We calculated the band gaps of 7 crystals that contain potassium with PBEsol+U in VASP. The results are collected in the table below. The crystal structures were relaxed beforehand with a different method, PBE. The column with the mean atomic mass was not calculated. It is obtained from the formula of each crystal.

| crystal | band gap (eV) | mean atomic mass (u) |
|---|---|---|
| KEuAl2Au2 (Cm) | 0.000 | 106.49 |
| K2CoF4 (I4/mmm) | 0.000 | 30.45 |
| RbKMnF4 (I4mm) | 2.933 | 36.50 |
| K2MnF4 (I4/mmm) | 3.805 | 29.88 |
| K2NiF4 (I4/mmm) | 5.354 | 30.41 |
| KLiF2 (P4/mmm) | 5.544 | 21.01 |
| K2MgF4 (I4/mmm) | 6.288 | 25.50 |

As a rule of thumb for this table, the larger the band gap, the lower the mean atomic mass. Not every pair of crystals follows it. RbKMnF4 and K2CoF4 do not follow this tendency. RbKMnF4 has the larger band gap (2.933 eV against 0.000 eV), but its mean atomic mass is higher (36.50 u against 30.45 u).